# Calculated net spin moment per atom, Fermi velocity and degree of spin polarisation near the Fermi level for a set of crystals of four elements

Below are 12 crystals of four elements with their net spin moment per atom, Fermi velocity and degree of spin polarisation near the Fermi level. The values were calculated with PBEsol, using Quantum ESPRESSO.

| crystal | net moment per atom (μB) | mean Fermi velocity (×10⁵ m/s) | degree of spin polarisation (%) |
|---|---|---|---|
| CoNiPdPt (P2/m) | 0.824 | 2.71 | 72 |
| MnAlSbS (R3m) | 1.240 | 1.80 | 67 |
| ScMnCoMo (P4mm) | 0.275 | 2.00 | 65 |
| AlCoNiCu (F-43m) | 0.249 | 2.25 | 58 |
| FeNiPdPt (R3m) | 1.019 | 3.53 | 52 |
| FeNiPtIr (P2/m) | 1.063 | 3.48 | 30 |
| MnInNiAu (F-43m) | 1.026 | 5.88 | 29 |
| TaVCN (P4/mmm) | 0.104 | 4.83 | 18 |
| TiVCN (P3m1) | 0.151 | 2.15 | 15 |
| AlGaCoPd (P4mm) | 0.117 | 5.11 | 13 |
| NaTiIN (R3m) | 0.216 | 1.86 | 10 |
| CdCoIrSi (P4mm) | 0.026 | 3.82 | 3 |

The degree of spin polarisation near the Fermi level is highest for CoNiPdPt (72 %) and lowest for CdCoIrSi (3 %). On the whole, the net spin moment per atom is larger where the degree of spin polarisation near the Fermi level is higher.

An exception is CoNiPdPt: its degree of spin polarisation near the Fermi level is higher than that of FeNiPtIr (72 % against 30 %), yet its net spin moment per atom is smaller (0.824 μB against 1.063 μB). ScMnCoMo is another exception. Its degree of spin polarisation near the Fermi level is higher than that of MnInNiAu (65 % against 29 %), yet its net spin moment per atom is smaller (0.275 μB against 1.026 μB).